Formation energy and volume per atom for a set of crystals that contain titanium

Calculations with LDA in Quantum ESPRESSO gave the formation energy and volume per atom of 20 crystals that contain titanium, which are collected in this table. No calculation was needed for the mean atomic mass, which followed from the formula.

```
crystal	mean atomic mass (u)	formation energy (eV/atom)	volume per atom (Å³)
HfTi5N6 (C2/m)	42	-2.1776	9.5
HfTiMoO6 (P3m1)	46	-3.0338	9.6
Ti2Ta2PN3 (I4/mmm)	66	-1.2758	11.0
Zr3TiN4 (Pm-3m)	47	-2.1372	11.1
HfTi3AlN3 (P-3m1)	49	-1.7749	11.4
Zr2HfTiO8 (Immm)	45	-3.6980	11.7
TiCo (CsCl type)	53	-0.4278	12.2
TiTaPN (I-4m2)	68	-1.0072	12.7
Sr2ZrTiO6 (P4mm)	41	-3.5818	12.7
Ti3Cr3S (Cm)	47	-0.2152	13.2
TiAlRu2 (Heusler)	69	-0.7479	13.4
TiSi2 (Fddd)	35	-0.6693	13.5
Ti3MoSi8 (Amm2)	39	-0.5612	13.5
Ti4ZnPt (C2/m)	75	-0.4517	15.0
TiAl2 (Cmmm)	34	-0.4595	15.1
TiMo (Cmme)	72	-0.0370	15.4
Ti3Sn (Pm-3n)	66	-0.3707	16.8
TiPtGe (half-Heusler)	105	-0.9144	16.9
TiInAu2 (Heusler)	139	-0.3567	17.1
La2ScTi (Pmm2)	93	0.2857	25.0
```

Of the crystals in the table, La2ScTi had the largest volume per atom, at 25.0 Å³, and HfTi5N6 the smallest, at 9.5 Å³. In most cases, a larger volume per atom went with a higher formation energy. TiPtGe and Ti3Cr3S went against this. With a volume per atom of 16.9 Å³, TiPtGe exceeded Ti3Cr3S, at 13.2 Å³, yet the formation energy of TiPtGe was -0.9144 eV/atom and thus lower than the -0.2152 eV/atom of Ti3Cr3S. The 4 crystals that contain hafnium had a mean volume per atom of 10.6 Å³, the others one of 14.7 Å³. Not all of the crystals here are known to be makeable. Calculations of this kind did not decide this, and some exist only on paper.